### Young's modulus, elastic constant C12 and minimum optical phonon frequency for a set of crystals of space group F-43m that contain silver

So far, 11 crystals of space group F-43m that contain silver have been calculated with MACE-MPA-0 in MACE, and their Young's modulus, elastic constant C12 and minimum optical phonon frequency are listed in the table.

```
crystal   Young's modulus (GPa)  C12 (GPa)  min. optical phonon at Γ (cm⁻¹)
MnAgPtPb                   29.1       92.7                               69
LiInAgPd                   52.3       75.4                              102
ErNi4Ag                   168.6      109.2                              117
TaAlCuAg                   76.4      150.9                              116
AlAgRhRu                  137.5      137.2                              133
LiAgPtSn                   49.9       86.8                              112
MnAlAgPt                   73.5      146.5                               92
LiGaAgPt                   37.1       96.9                              114
MgAg4Sn                    49.8       54.4                              −39
CoAg2Sn                    45.2       99.5                              107
TiAgRhRu                   86.0      147.6                              126
```

Among these crystals, AlAgRhRu has the highest minimum optical phonon frequency (133 cm⁻¹) and MgAg4Sn the lowest (−39 cm⁻¹). Crystals with a higher Young's modulus mostly have a higher minimum optical phonon frequency as well, though not in every case. Against this trend, MnAlAgPt has a higher Young's modulus than LiGaAgPt (73.5 GPa and 37.1 GPa), but its minimum optical phonon frequency of 92 cm⁻¹ is lower than the 114 cm⁻¹ of LiGaAgPt. The 3 crystals that contain tin have a mean minimum optical phonon frequency of 60 cm⁻¹, and the others one of 109 cm⁻¹. As a reminder for reading the phonon table: a negative entry marks an imaginary frequency, which shows that the structure is not stable in this form.